# Density, density of states near the Fermi level and volume per atom of crystals that contain aluminium from calculation

Here you find 12 crystals that contain aluminium with their density, density of states near the Fermi level and volume per atom, each calculated with PBEsol in VASP 6.6.1.

| crystal | structure | density (g/cm³) | DOS within 0.2 eV of the Fermi level (states/eV per atom) | volume per atom (Å³) |
|---|---|---|---|---|
| Mn6AlGa | Cmmm | 7.411 | 0.934 | 11.941 |
| Zr2AlN | P6_3/mmc | 5.762 | 0.379 | 16.099 |
| AlCoRuSn | P4mm | 9.129 | 0.406 | 13.901 |
| Al3NiAg | P3m1 | 5.373 | 0.197 | 15.299 |
| Al3NiCuPt | P4mm | 8.478 | 0.297 | 13.002 |
| AlPtIr | P3m1 | 16.104 | 0.361 | 14.239 |
| TaAl4W | Cmmm | 8.393 | 0.820 | 15.587 |
| Li3Al2 | R-3m | 1.565 | 0.193 | 15.871 |
| ThAl4C4 | I4/m | 5.778 | 0.104 | 12.389 |
| Al2CuAg | P4/mmm | 6.367 | 0.370 | 14.694 |
| Al6Ga | C2/m | 3.367 | 0.394 | 16.320 |
| Sc3Al | P6_3/mmc | 3.203 | 1.503 | 20.975 |

Of all entries, AlPtIr shows the highest density (16.104 g/cm³) and Li3Al2 the lowest (1.565 g/cm³). You can see a tendency for the volume per atom to be smaller where the density is higher. AlPtIr does not fit this tendency: its density is higher than that of Mn6AlGa (16.104 g/cm³ against 7.411 g/cm³), yet its volume per atom is larger, 14.239 Å³ against 11.941 Å³. Why is AlPtIr denser than Mn6AlGa when it has the larger volume per atom? Its atoms weigh 138.1 u on average, while those of Mn6AlGa weigh 53.3 u, and this more than makes up for the extra volume. You find a further exception in TaAl4W and ThAl4C4. Although TaAl4W has the higher density, 8.393 g/cm³ compared with 5.778 g/cm³ for ThAl4C4, its volume per atom of 15.587 Å³ is larger than the 12.389 Å³ of ThAl4C4. The density is 5.762 g/cm³ for Zr2AlN and 5.778 g/cm³ for ThAl4C4, almost equal. The volume per atom, however, is 16.099 Å³ for Zr2AlN and 12.389 Å³ for ThAl4C4.